Calculated with r2SCAN+SOC in the unnamed code, the volume per atom and density of 17 crystals that contain copper are summarized in the following table. From the formula alone, the mean atomic mass is fixed, so it is not a computed result.

```
crystal	volume per atom (Å³)	density (g/cm³)	mean atomic mass (u)
CsCu2I3 (Cmcm)	35.789	5.0	107
La2CdCu (P4/mmm)	27.081	7.0	113
ScCuSe2 (I-42d)	24.210	4.6	67
BaAl3Cu (I4mm)	21.976	4.3	56
MgCu2SiSe4 (I-42m)	21.928	4.7	62
ZnCuAgSnS4 (I-4)	21.308	4.7	60
ZnCu2SiSe2S2 (C2)	19.428	4.7	55
AlCuSn (Ima2)	17.254	6.7	70
InCu2 (P4/nmm)	15.486	8.6	81
Cu3Au2Sn (C2)	15.257	12.8	117
TiCuRhW (P4mm)	14.345	11.5	100
Cu3Sn (Fm-3m)	14.056	9.1	77
Cu3Sn (Pmmn)	14.024	9.2	77
Cu3Pt (Fm-3m)	12.549	12.8	96
Cu7Ge (Fm-3m)	11.868	9.0	65
Cu7Si (Fm-3m)	11.508	8.5	59
NiCu2 (Cmcm)	11.056	9.3	62
```

CsCu2I3 shows the largest volume per atom in the set, 35.789 Å³, and NiCu2 the smallest, 11.056 Å³. With few exceptions, the volume per atom is smaller where the density is higher.

One departure from this trend involves Cu3Au2Sn and Cu7Si: although the density of Cu3Au2Sn is higher (12.8 g/cm³ versus 8.5 g/cm³), its volume per atom, 15.257 Å³, is larger than that of Cu7Si, 11.508 Å³. Cu3Au2Sn is denser than Cu7Si even though its volume per atom is larger. The reason is the mean atomic mass, 117 u for Cu3Au2Sn against 59 u for Cu7Si, which enters the density directly as mean mass divided by volume per atom.